Calculated band gap, mean nearest-neighbour distance and effective electron mass of single layers

Below are the band gap, mean nearest-neighbour distance and effective electron mass of 11 single layers. All values come from calculations with PBE+D4 in CP2K.

```
crystal,band gap (eV),mean nearest-neighbour distance (Å),electron mass (mₑ)
Bi2S3,1.46,2.6760,0.33
SbPO4,3.99,1.6374,1.45
In2S3,1.74,2.5030,0.26
InBi2SbS6,1.04,2.6663,0.21
Ga4TeSe2S,1.40,2.4525,0.20
InBi2SbSe6,0.76,2.8050,0.17
Al4TeSe2S,1.55,2.4354,0.46
Ga2TeSe,1.24,2.5100,0.16
In4TeSe2S,1.28,2.6490,0.20
InBi2SbTe6,0.52,3.0185,0.32
Bi2TeSe2,0.88,2.9411,0.11
```

There is a general trend in the table. When the mean nearest-neighbour distance is larger, the band gap is in most cases smaller. Not every pair follows the tendency. Bi2S3 has the larger mean nearest-neighbour distance (2.6760 Å, compared with 2.5100 Å for Ga2TeSe), yet its band gap is larger (1.46 eV, compared with 1.24 eV). The largest band gap belongs to SbPO4, at 3.99 eV. The smallest band gap belongs to InBi2SbTe6, at 0.52 eV.